### Results for crystals that contain copper: volume per atom and density

In the table, calculated values of the volume per atom and density are given for 10 crystals that contain copper. The calculations were performed with VASP 6.6.1 at the PBEsol level. The mean atomic mass was determined from the formula of each crystal, not from the calculations.

```
crystal              volume per atom (Å³)  density (g/cm³)  mean atomic mass (u)
CuAu3 (ReO3 type)                    26.4             10.3                   164
Ti4CuAg (P4/mmm)                     15.7              6.4                    60
CdCu3 (Cu3Au type)                   13.4              9.4                    76
ZnCu (CsCl type)                     12.4              8.7                    64
CuO (P4_2/mmc)                       10.7              6.2                    40
YCu (CsCl type)                      20.1              6.3                    76
GaCuSe2 (P-4m2)                      21.5              5.6                    73
CuF2 (P2_1/c)                        11.2              5.0                    34
Cu2O (antifluorite)                  10.9              7.3                    48
Al3Cu (P4/mmm)                       14.7              4.1                    36
```

Among the crystals listed, the density is highest for CuAu3, at 10.3 g/cm³, and lowest for Al3Cu, at 4.1 g/cm³. Where the mean atomic mass is higher, the density is mostly higher too.

Not every pair fits. For GaCuSe2 the mean atomic mass is 73 u and the density is 5.6 g/cm³. For Cu2O they are 48 u and 7.3 g/cm³. The density of GaCuSe2 is lower, although its mean atomic mass is higher. Heavier atoms and a lower density are both found for GaCuSe2 relative to Cu2O. The explanation lies in the room the atoms take up: a volume per atom of 21.5 Å³ is obtained for GaCuSe2, compared with 10.9 Å³ for Cu2O. With density given by mean atomic mass over volume per atom, the volume difference determines the order. An exception is likewise recorded for YCu relative to ZnCu. The higher mean atomic mass belongs to YCu, at 76 u against 64 u, yet a density of 6.3 g/cm³ is obtained for YCu, which is lower than the 8.7 g/cm³ of ZnCu. That YCu is less dense than ZnCu while having heavier atoms is accounted for by the volume per atom alone. It is 20.1 Å³ for YCu and 12.4 Å³ for ZnCu, and density is the mean atomic mass divided by this volume.